# Calculated density, Fermi velocity and volume per atom of crystals of space group R-3m

Listed below are 13 crystals of space group R-3m together with their density, Fermi velocity and volume per atom, as calculated in CP2K 2026.2 at the PBEsol level.

\begin{tabular}{lrrr}
\hline
crystal & density (g/cm³) & mean Fermi velocity (×10⁵ m/s) & volume per atom (Å³) \\
\hline
TiCd & 7.209 & 2.992 & 18.460 \\
Zr2HC & 6.440 & 4.311 & 12.601 \\
MgGeAs2 & 5.008 & 6.545 & 20.456 \\
GeSn & 5.267 & 5.192 & 30.162 \\
Ru & 12.516 & 5.549 & 13.409 \\
Ti2HC & 4.631 & 3.351 & 9.749 \\
ScNbO2 & 6.560 & 5.775 & 10.749 \\
Al3Pt & 7.268 & 7.081 & 15.766 \\
Hf2HC & 12.852 & 4.424 & 11.952 \\
PtRh & 17.201 & 4.340 & 14.384 \\
Cu2ICl & 6.229 & 3.275 & 19.291 \\
AlNi & 5.795 & 6.277 & 12.275 \\
TiTaSi2 & 7.249 & 4.105 & 16.320 \\
\hline
\end{tabular}

Sorting the crystals by Fermi velocity does not bring any clear order to the volume per atom. The mean Fermi velocity is 3.483 ×10⁵ m/s among the 3 crystals that contain titanium and 5.277 ×10⁵ m/s among those that do not. Of the crystals listed, Al3Pt has the highest Fermi velocity (7.081 ×10⁵ m/s) and TiCd the lowest (2.992 ×10⁵ m/s).